Band gaps for crystals of two elements

Calculated values (LDA, ABINIT) of the band gaps are listed for 15 crystals of two elements. Structural relaxation was done separately, with rev-vdW-DF2. The column of mean atomic mass is derived from the formula alone.

```json
[
  {"crystal": "SiC", "structure": "P3m1", "mean atomic mass (u)": 20.05, "band gap (eV)": 0.00},
  {"crystal": "GeF2", "structure": "P2_12_12_1", "mean atomic mass (u)": 36.88, "band gap (eV)": 3.96},
  {"crystal": "BN", "structure": "rock salt", "mean atomic mass (u)": 12.41, "band gap (eV)": 1.36},
  {"crystal": "SiC", "structure": "rock salt", "mean atomic mass (u)": 20.05, "band gap (eV)": 0.00},
  {"crystal": "WS2", "structure": "P6_3/mmc", "mean atomic mass (u)": 82.65, "band gap (eV)": 0.92},
  {"crystal": "PbO", "structure": "Pmn2_1", "mean atomic mass (u)": 111.60, "band gap (eV)": 1.63},
  {"crystal": "BAs", "structure": "P-6m2", "mean atomic mass (u)": 42.87, "band gap (eV)": 0.51},
  {"crystal": "CdS", "structure": "NiAs type", "mean atomic mass (u)": 72.23, "band gap (eV)": 0.34},
  {"crystal": "WS2", "structure": "Pa-3", "mean atomic mass (u)": 82.65, "band gap (eV)": 0.00},
  {"crystal": "WS2", "structure": "CdI2 type", "mean atomic mass (u)": 82.65, "band gap (eV)": 0.00},
  {"crystal": "BP", "structure": "P6_3/mmc", "mean atomic mass (u)": 20.89, "band gap (eV)": 0.00},
  {"crystal": "SiC", "structure": "wurtzite", "mean atomic mass (u)": 20.05, "band gap (eV)": 2.18},
  {"crystal": "SnO", "structure": "Pmn2_1", "mean atomic mass (u)": 67.35, "band gap (eV)": 1.36},
  {"crystal": "CdF2", "structure": "Pnnm", "mean atomic mass (u)": 50.14, "band gap (eV)": 2.61},
  {"crystal": "BAs", "structure": "P6_3/mmc", "mean atomic mass (u)": 42.87, "band gap (eV)": 0.00}
]
```

Sorting by mean atomic mass gives no clear order in the band gap.